The following table holds calculated mean nearest-neighbour distance, minimum direct gap, surface energy and ionisation energy for 10 films with (11-20) faces. We run all calculations with PBE in Quantum ESPRESSO 7.5.

```
crystal,crystal structure,film,mean nearest-neighbour distance (Å),minimum direct gap (eV),surface energy (J/m²),ionisation energy (eV)
ZnHgSe2(11-20),P3m1,6.3 Å,2.489,1.435,0.15,5.73
BaSrF4(11-20),R-3m,6.4 Å,2.514,5.165,0.45,6.17
SnGeSiC(11-20),R3m,7.5 Å,2.061,0.287,1.04,4.48
ZnCdTe2(11-20),R3m,4.5 Å,2.656,2.088,0.16,5.43
KIn2AgSe2(11-20),P-3m1,8.1 Å,2.787,0.609,0.15,3.92
CsGeCl3(11-20),R3m,3.9 Å,2.599,3.524,0.08,5.88
Al2O3(11-20),R3m,6.1 Å,1.791,3.893,1.01,6.64
LaLuO3(11-20),P3m1,3.8 Å,2.131,3.084,0.87,4.58
Sr2NF(11-20),R-3m,7.6 Å,2.438,0.565,0.83,2.42
SrMg2N2(11-20),P-3m1,3.6 Å,2.111,0.504,1.16,3.13
```

For mean nearest-neighbour distance, the values run between 1.791 Å for Al2O3(11-20) and 2.787 Å for KIn2AgSe2(11-20). Most crystals that have a higher surface energy show a smaller mean nearest-neighbour distance. Compare SrMg2N2(11-20) with Al2O3(11-20): SrMg2N2(11-20) has the higher surface energy, 1.16 J/m² against 1.01 J/m², while its mean nearest-neighbour distance of 2.111 Å is larger than the 1.791 Å of Al2O3(11-20).